### Crystals of space group Amm2: computed density and volume per atom

The table below covers 15 crystals of space group Amm2. Its columns give the density and volume per atom. None of these values was measured. They come from PBE calculations in the unnamed plane-wave code. The mean atomic mass is listed for comparison. It is worked out from the formula alone.

| crystal | density (g/cm³) | volume per atom (Å³) | mean atomic mass (u) |
|---|---|---|---|
| NaH4 | 1.0 | 9.3 | 5.4 |
| BF | 2.0 | 12.6 | 14.9 |
| KF | 2.4 | 19.8 | 29.0 |
| Mg6CuSi | 2.5 | 19.4 | 29.7 |
| Mg6CuC | 2.5 | 18.1 | 27.7 |
| SiB6 | 2.6 | 8.6 | 13.3 |
| Al2P3 | 2.6 | 18.8 | 29.4 |
| SrLaMg6 | 2.7 | 29.1 | 46.5 |
| Ga4AsP3 | 4.3 | 21.5 | 55.8 |
| ZrTiSi4 | 4.5 | 15.6 | 41.9 |
| ZrB4C | 4.6 | 8.8 | 24.4 |
| Na3MgBiO4 | 4.7 | 14.3 | 40.7 |
| PbS | 7.3 | 27.1 | 119.6 |
| AuW2N3 | 9.0 | 18.7 | 101.1 |
| Ag9Ru7 | 10.9 | 15.9 | 104.9 |

Ag9Ru7 has the highest density in the table, at 10.9 g/cm³. NaH4 has the lowest density, at 1.0 g/cm³. In most cases a higher mean atomic mass goes with a higher density. Take Mg6CuSi and ZrB4C. The mean atomic mass of Mg6CuSi is higher, 29.7 u against 24.4 u. But its density is lower, 2.5 g/cm³ against 4.6 g/cm³. Heavier atoms do not always mean a denser crystal. In Mg6CuSi, the volume per atom is 19.4 Å³, compared with 8.8 Å³ in ZrB4C. That larger volume is why Mg6CuSi ends up less dense than ZrB4C, despite its heavier atoms.